Table of maximum atomic spin moment and gap between filled and empty levels: point defects in crystals that contain hafnium

Below are the maximum atomic spin moment and gap between filled and empty levels of 14 point defects in crystals that contain hafnium, all calculated in VASP 6.6.1 at the HSE06 level. The geometries come from an earlier relaxation with r2SCAN.

```
crystal	crystal structure	defect	max. spin moment of an atom (μB)	gap between filled and empty levels (eV)
ZrHfGe2O8	P422	Y-doped, cell of 48 atoms	0.05	0.000
HfNb3O6	R-3	Lu-doped, cell of 40 atoms	0.21	0.353
HfSi2SnO8	I-4m2	25% In	0.12	0.000
HfTiO4	P2_12_12	Ga-doped, cell of 24 atoms	0.28	0.000
Mg4HfTiO8	C2/m	Ti-on-Mg antisite (4-fold site), cell of 28 atoms	0.86	1.328
ThHf2O6	P-31m	Hf interstitial, cell of 28 atoms	0.74	0.906
Hf3Si3N8	C2	N vacancy (site 3 of 4), cell of 27 atoms	0.31	0.830
HfTi2VO8	Pm	O vacancy (site 8 of 8), cell of 23 atoms	0.98	1.633
HfSiC2	R3m	B-doped, cell of 28 atoms	0.18	0.000
HfO2	P4_2/mnm	Hf vacancy, cell of 23 atoms	0.78	0.524
ZrHfTi2O8	Imm2	25% Al	0.23	0.000
HfSiO4	I4_1/amd	Na-doped, cell of 36 atoms	0.44	0.000
ZrHf2TiO8	I-4	Nb-doped, cell of 24 atoms	0.80	2.310
Zr3HfO8	P-4m2	16.7% Y	0.13	0.000
```

Crystals with a larger gap between filled and empty levels mostly have a larger maximum atomic spin moment as well. Lu-doped HfNb3O6 goes against this: its gap between filled and empty levels is larger than that of Na-doped HfSiO4 (0.353 eV against 0.000 eV), yet its maximum atomic spin moment is smaller (0.21 μB against 0.44 μB). Averaged over the 5 crystals that contain titanium, the maximum atomic spin moment is 0.63 μB, against 0.33 μB for the remainder.